### Calculated estimated Vickers hardness and maximum zone-centre phonon frequency without LO shift of crystals of three elements

The estimated Vickers hardness and maximum zone-centre phonon frequency without LO shift shown here for 10 crystals of three elements are calculated values. UPET was used, with PET-MAD-S 1.6 as the method.

| crystal | estimated Vickers hardness (GPa) | max. phonon at Γ, no LO shift (cm⁻¹) |
|---|---|---|
| In6Sb5As (Cm) | 3.2 | 199 |
| Ga3Sb2As (Imm2) | 5.1 | 251 |
| In2AsP (C2) | 4.0 | 309 |
| GaAlSb2 (P-4m2) | 4.1 | 322 |
| GaInP2 (P3m1) | 5.8 | 352 |
| Al5Sb3As2 (I-4m2) | 5.0 | 358 |
| Al4As3P (Cm) | 6.3 | 407 |
| Si7Ge2Sn7 (P3m1) | 4.3 | 459 |
| In6AsN5 (Cm) | 6.6 | 578 |
| GaB3P4 (Cm) | 16.8 | 762 |

Crystals with a higher estimated Vickers hardness tend to have a higher maximum zone-centre phonon frequency without LO shift as well. An exception is found for GaInP2 and Si7Ge2Sn7: the estimated Vickers hardness of GaInP2 is higher (5.8 GPa against 4.3 GPa), yet its maximum zone-centre phonon frequency without LO shift is lower (352 cm⁻¹ against 459 cm⁻¹). Of all crystals in the table, In6Sb5As has the lowest maximum zone-centre phonon frequency without LO shift (199 cm⁻¹) and GaB3P4 the highest (762 cm⁻¹).